# Density and volume per atom of elemental crystals

What follows are the calculated density and volume per atom of 14 elemental crystals. The method was SCAN, and the program was JDFTx.

```
crystal     density (g/cm³)  volume per atom (Å³)
Be (hcp)               1.88                   8.0
Zn (bcc)               7.47                  14.5
Pd (bcc)              11.96                  14.8
Pt (bcc)              21.10                  15.3
Mo (bcc)              10.29                  15.5
Al (fcc)               2.78                  16.1
Al (bcc)               2.65                  16.9
Ti (fcc)               4.57                  17.4
Ga (Pm-3m)             6.47                  17.9
Nb (fcc)               8.31                  18.6
As (R-3m)              5.54                  22.4
In (bcc)               7.55                  25.2
Pb (bcc)              11.81                  29.1
Te (R-3m)              7.03                  30.1
```

Of all the crystals here, Te has the largest volume per atom, at 30.1 Å³. Be has the smallest, at 8.0 Å³. There is no clear link between the density and the volume per atom in these crystals. The rule behind density is simple. Take the average mass of an atom, in u. Divide it by the volume each atom occupies, in Å³. Multiply by 1.6605, and the answer is in g/cm³.